Values of Fermi velocity and density of states near the Fermi level for crystals of three elements

The Fermi velocity and density of states near the Fermi level shown here for 10 crystals of three elements come from r2SCAN+rVV10+SOC calculations run in the unnamed code. No calculation is needed for the mean atomic mass, since the formula fixes it.

```
crystal  structure  mean Fermi velocity (×10⁵ m/s)  DOS within 0.2 eV of the Fermi level (states/eV per atom)  mean atomic mass (u)
ReTeS          R3m                             2.6                                                        0.8                 115.3
TaWN2         P3m1                             2.6                                                        0.7                  98.2
La2GaIn     P4/mmm                             3.9                                                        0.5                 115.6
Cu2AgSn      P-6m2                             9.2                                                        0.4                  88.4
InAg2Ge     P4/mmm                            11.0                                                        0.3                 100.8
NiPdSi2       Pmm2                             6.5                                                        0.3                  55.3
InAg2Au     P4/mmm                            12.4                                                        0.3                 131.9
NiIrSi2       Pmm2                             5.5                                                        0.3                  76.8
AlWN2         P3m1                             2.4                                                        0.6                  59.7
AgPd2Sn      P-6m2                             7.0                                                        0.3                 109.9
```

The Fermi velocity ranges from 2.4 ×10⁵ m/s for AlWN2 up to 12.4 ×10⁵ m/s for InAg2Au. In most cases, the crystals with a higher density of states near the Fermi level show a lower Fermi velocity. Not every pair fits. The density of states near the Fermi level of Cu2AgSn is higher than that of NiIrSi2 (0.4 states/eV per atom against 0.3 states/eV per atom), and still the Fermi velocity of Cu2AgSn is higher (9.2 ×10⁵ m/s against 5.5 ×10⁵ m/s). The 4 crystals that contain silver have a mean Fermi velocity of 9.9 ×10⁵ m/s, the others one of 3.9 ×10⁵ m/s.